### Calculated band gap and effective electron mass of crystals of four elements

The band gap and effective electron mass of 13 crystals of four elements appear in the table that follows. They come from calculations with PBEsol, carried out in GPAW. Before these calculations were made, each structure was relaxed using PBE. The mean atomic mass is not a result of the calculations. It follows directly from the chemical formula.

| crystal | mean atomic mass (u) | band gap (eV) | electron mass (mₑ) |
|---|---|---|---|
| NbAlSi2O8 (I-4m2) | 25.3 | 3.0 | 1.471 |
| ScAl2Ga2N5 (P-1) | 30.8 | 2.1 | 0.497 |
| KLaTi2O6 (Amm2) | 37.0 | 2.1 | 0.971 |
| CaLaAlO4 (I4mm) | 38.6 | 3.0 | 0.653 |
| Al2BAs2P (Imm2) | 40.9 | 0.5 | 0.338 |
| LuYV2O8 (I-4) | 41.1 | 2.5 | 2.387 |
| Li2TaNbS6 (R3) | 48.0 | 0.7 | 0.496 |
| CaZnCd2O4 (P1) | 49.3 | 0.7 | 0.161 |
| PbSbAsO6 (P312) | 55.5 | 1.9 | 0.338 |
| LaYTa2O8 (P1) | 59.8 | 2.9 | 1.222 |
| Au2SbAsO8 (C2) | 59.9 | 1.7 | 2.200 |
| AlGaBi2O6 (R-3) | 61.1 | 2.5 | 0.372 |
| AlInCu2Se4 (P-3m1) | 73.1 | 0.4 | 0.126 |

As a general tendency, where the effective electron mass is larger, the band gap is larger too. Compare Au2SbAsO8 with AlGaBi2O6. The effective electron mass of Au2SbAsO8 is larger (2.200 mₑ against 0.372 mₑ), while its band gap is smaller (1.7 eV against 2.5 eV). ScAl2Ga2N5 and Li2TaNbS6 have almost the same effective electron mass, 0.497 mₑ and 0.496 mₑ, but clearly different band gaps: 2.1 eV and 0.7 eV.

Whether all of these crystals can actually be made is not something these calculations reveal, and some have so far existed only on paper.